Calculated defect formation energy and maximum shift of a host atom of indium vacancies

In a series of UPET calculations with PET-OMat-S+D3(BJ), the defect formation energy and maximum shift of a host atom were determined for 11 indium vacancies, and the table summarizes the outcome.

```
crystal     crystal structure                                               defect  defect formation energy (eV)  max. shift of a host atom (Å)
In2BiSbTe6                  –    In vacancy (site 2 of 2), sheet, cell of 19 atoms                           1.4                            2.5
Ga3InS4                  P3m1                         In vacancy, cell of 31 atoms                           3.2                            1.3
GaIn2Sb2As                 Pm           In vacancy (site 2 of 4), cell of 23 atoms                           2.1                            0.5
In5Sb3As2                 R3m           In vacancy (site 5 of 5), cell of 29 atoms                           2.1                            2.3
Ga3InP4                   R3m                         In vacancy, cell of 31 atoms                           3.4                            0.4
AlGaInP3                   C2           In vacancy (site 2 of 2), cell of 35 atoms                           3.1                            0.8
AlIn3Sb2P2                R3m  In vacancy (next to 1 P and 3 Sb), cell of 31 atoms                           1.0                            0.6
InSb              zinc blende                         In vacancy, cell of 31 atoms                           1.9                            0.5
In4Te2SeS                P3m1           In vacancy (site 1 of 4), cell of 31 atoms                           2.5                            1.3
InAs              zinc blende                         In vacancy, cell of 31 atoms                           3.0                            0.4
In5SbAs2P2                R3m           In vacancy (site 5 of 5), cell of 29 atoms                           1.3                            0.6
```

The mean maximum shift of a host atom amounts to 0.6 Å among the 4 crystals that contain phosphorus and to 1.3 Å among the remaining ones. Across this table, the maximum shift of a host atom and the defect formation energy show no clear relation to each other. The defects carry no charge, and their energies assume that atoms are exchanged with the pure elements.